### Calculated effective electron mass and minimum direct gap for crystals of space group Cm

Here are 7 crystals of space group Cm with their effective electron mass and minimum direct gap, calculated with PBEsol using SIESTA. Relaxation of the structures was done earlier, with r2SCAN. Keep in mind that the mean atomic mass comes from the formula, not from the calculations.

| crystal | mean atomic mass (u) | electron mass (mₑ) | minimum direct gap (eV) |
|---|---|---|---|
| Li4Nb4SO7 | 34.0 | 2.1 | 1.5 |
| Sc3AlB2N6 | 22.3 | 1.6 | 2.3 |
| In2SiGeO7 | 40.2 | 0.3 | 2.4 |
| NbAl2SbO8 | 33.1 | 0.6 | 3.0 |
| Al3BN4 | 18.5 | 0.5 | 3.5 |
| La2SiGeO7 | 44.6 | 0.5 | 4.3 |
| Sc2SiGeO7 | 27.5 | 2.1 | 4.5 |

As far as this table goes, knowing the effective electron mass tells you little about the minimum direct gap. Taking the 3 crystals that contain germanium, the mean minimum direct gap is 3.7 eV, against 2.6 eV for the rest. Of all the crystals here, Sc2SiGeO7 has the largest minimum direct gap (4.5 eV) and Li4Nb4SO7 the smallest (1.5 eV).